# Computed minimum direct gaps for a set of crystals that contain hafnium

This table gives calculated minimum direct gaps for 10 crystals that contain hafnium. The method is revPBE, and the program is ABINIT 10.8.3. Before these calculations, all structures were relaxed with a different method, PBEsol. No calculation enters the mean atomic mass, which is fixed by the formula of each crystal.

| crystal | structure | minimum direct gap (eV) | mean atomic mass (u) |
|---|---|---|---|
| Sr2HfPbO6 | P4/mmm | 1.302 | 65.69 |
| Ba2HfTiO6 | P4/mmm | 2.531 | 59.70 |
| HfPbO3 | cubic perovskite | 2.598 | 86.74 |
| HfSi4GeN8 | I-4 | 2.633 | 33.97 |
| HfPbO3 | P4mm | 2.761 | 86.74 |
| Sr2HfTiO6 | I4/m | 2.883 | 49.76 |
| HfTiPb2O6 | P4mm | 2.957 | 73.68 |
| Hf3TiO8 | P-43m | 3.545 | 59.28 |
| HfO2 | fluorite | 4.020 | 70.16 |
| ZrHf3O8 | P-42m | 4.566 | 62.89 |

ZrHf3O8 has the largest minimum direct gap in the table, 4.566 eV, and Sr2HfPbO6 has the smallest, at 1.302 eV. Knowing the minimum direct gap of a crystal here says little about its mean atomic mass.